Mean nearest-neighbour distance, density and net spin moment per atom across crystals of space group P4/mmm that contain hydrogen

Below are calculated mean nearest-neighbour distance, density and net spin moment per atom for 6 crystals of space group P4/mmm that contain hydrogen. Method: PBE, program: VASP 6.6.1. Mean atomic mass comes from the formula alone, not from the calculations.

| crystal | mean nearest-neighbour distance (Å) | density (g/cm³) | net moment per atom (μB) | mean atomic mass (u) |
|---|---|---|---|---|
| K2LiFeH6 | 1.9438 | 2.05 | 0.24 | 15 |
| K2FeCuH6 | 1.8725 | 2.99 | 0.17 | 20 |
| K2FeAgH6 | 1.9369 | 3.32 | 0.22 | 25 |
| K2FeAuH6 | 1.9196 | 4.50 | 0.18 | 34 |
| PrYH6 | 2.2644 | 5.35 | 0.26 | 29 |
| CePrH6 | 2.3368 | 6.02 | 0.38 | 36 |

Of all the crystals here, K2FeCuH6 has the smallest net spin moment per atom, 0.17 μB, and CePrH6 the largest, 0.38 μB. Ranking the crystals by net spin moment per atom gives the very same list as ranking them by mean nearest-neighbour distance. K2FeCuH6 0.17 μB, K2FeAgH6 0.22 μB, K2FeAuH6 0.18 μB: a step down the group each time, but no steady rise or fall in the net spin moment per atom.